### Calculated density and net spin moment per atom of crystals of three elements

I computed the density and net spin moment per atom of 7 crystals of three elements at the optB88-vdW level with SIESTA, and the table below summarizes the values.

| crystal | structure | density (g/cm³) | net moment per atom (μB) |
|---|---|---|---|
| Ca2CoAg | P4/mmm | 4.72 | 0.15 |
| ZrTiCl6 | P-31m | 2.93 | 0.07 |
| NiICl | R3m | 4.96 | 0.67 |
| Mn2FePd | P4/mmm | 8.63 | 1.99 |
| Ti2FeS4 | spinel | 3.65 | 0.00 |
| MnPbCl6 | Pmma | 3.65 | 0.49 |
| MnBi2Te4 | R-3m | 7.09 | 0.71 |

Mn2FePd has the highest density in the table, at 8.63 g/cm³, while the lowest density, 2.93 g/cm³, belongs to ZrTiCl6. The net spin moment per atom and the density mostly rise together in this table: a larger net spin moment per atom usually goes with a higher density. The tendency does not hold for ZrTiCl6 and Ti2FeS4. The net spin moment per atom of ZrTiCl6 is larger (0.07 μB, against 0.00 μB for Ti2FeS4). Its density is lower (2.93 g/cm³, against 3.65 g/cm³). The 3 crystals that contain manganese have a mean density of 6.46 g/cm³, compared with 4.06 g/cm³ for the others.